### Calculated outward shift of the neighbours and gap between filled and empty levels of point defects in crystals that contain bromine

The following table contains calculated values of outward shift of the neighbours and gap between filled and empty levels for 10 point defects in crystals that contain bromine. The calculations were carried out in GPAW 26.7.0 with PBE.

\begin{tabular}{lrrrr}
\hline
crystal & crystal structure & defect & mean outward shift of neighbours (Å) & gap between filled and empty levels (eV) \\
\hline
LiBr & I4/mmm & Li vacancy, +2\% biaxial strain in the (001) plane, cell of 31 atoms & 0.097 & 0.0 \\
SrCaBr4 & R-3m & Sr vacancy, cell of 23 atoms & 0.109 & 0.0 \\
CsAuBr3 & I4/mmm & Au vacancy (4-fold site), cell of 29 atoms & 0.419 & 0.0 \\
K2PtBr4 & P4/mmm & Pt vacancy, +2.4\% biaxial strain in the (001) plane, cell of 27 atoms & 0.434 & 0.0 \\
Bi4BrCl3O4 & Amm2 & Bi vacancy (site 2 of 3), cell of 23 atoms & 0.224 & 0.0 \\
NaBr & R-3m & Br vacancy, +1.5\% biaxial strain in the (111) plane, cell of 31 atoms & 0.057 & 0.0 \\
Li4BrCl3 & Cmmm & Cl-on-Li antisite (next to 1 Br and 5 Cl), cell of 32 atoms & 0.181 & 2.2 \\
KInBr2 & P-3m1 & In-on-K antisite, cell of 36 atoms & -0.001 & 2.5 \\
Na3BrCl2 & P-6m2 & Cl-on-Br antisite, cell of 24 atoms & -0.062 & 4.0 \\
Li2BrCl & R-3m & Cl-on-Br antisite, cell of 28 atoms & -0.107 & 5.1 \\
\hline
\end{tabular}

For the Pt vacancy in K2PtBr4, the outward shift of the neighbours is largest in the table, at 0.434 Å. For the Cl-on-Br antisite in Li2BrCl, it is smallest, at -0.107 Å. A larger outward shift of the neighbours mostly goes with a smaller gap between filled and empty levels in this table, but not in every case. The trend does not hold everywhere. Compared with the Br vacancy in NaBr, the Cl-on-Li antisite in Li4BrCl3 has a larger outward shift of the neighbours (0.181 Å against 0.057 Å), but its gap between filled and empty levels is larger (2.2 eV against 0.0 eV).